Here we compare 11 crystals that contain oxygen. We calculate their band gap and effective electron mass with RPBE, using GPAW 26.7.0. All structures here are relaxed beforehand with PBE. Unlike the other columns, the mean atomic mass is not a calculated result but follows from the formula.

| crystal | structure | band gap (eV) | mean atomic mass (u) | electron mass (mₑ) |
|---|---|---|---|---|
| GaPO4 | P3_121 | 4.593 | 27 | 0.534 |
| Si2GeSnO8 | P1 | 3.064 | 31 | 0.610 |
| AlGa3O6 | Cm | 2.527 | 33 | 0.267 |
| BaSrTiSnO6 | Pmm2 | 2.510 | 49 | 0.553 |
| K2TaNbO6 | R3m | 2.288 | 45 | 0.627 |
| ZrGeO4 | Pmn2_1 | 1.814 | 38 | 0.382 |
| AlIn3O6 | R-3 | 1.643 | 47 | 0.197 |
| SiGe2SnO8 | P-1 | 1.431 | 35 | 0.190 |
| GeSnO3 | Amm2 | 1.089 | 48 | 0.357 |
| Zn3CdO4 | Cm | 0.416 | 47 | 0.097 |
| Ba2ZrPbO6 | P4/mmm | 0.299 | 67 | 0.187 |

The effective electron mass is largest for K2TaNbO6 and smallest for Zn3CdO4: 0.627 mₑ against 0.097 mₑ. Where the effective electron mass is larger, the band gap tends to be larger too. The tendency fails for K2TaNbO6 against GaPO4: the effective electron mass of K2TaNbO6 is larger (0.627 mₑ versus 0.534 mₑ), and still its band gap is smaller (2.288 eV versus 4.593 eV).

Band gaps calculated with RPBE are usually smaller than measured ones.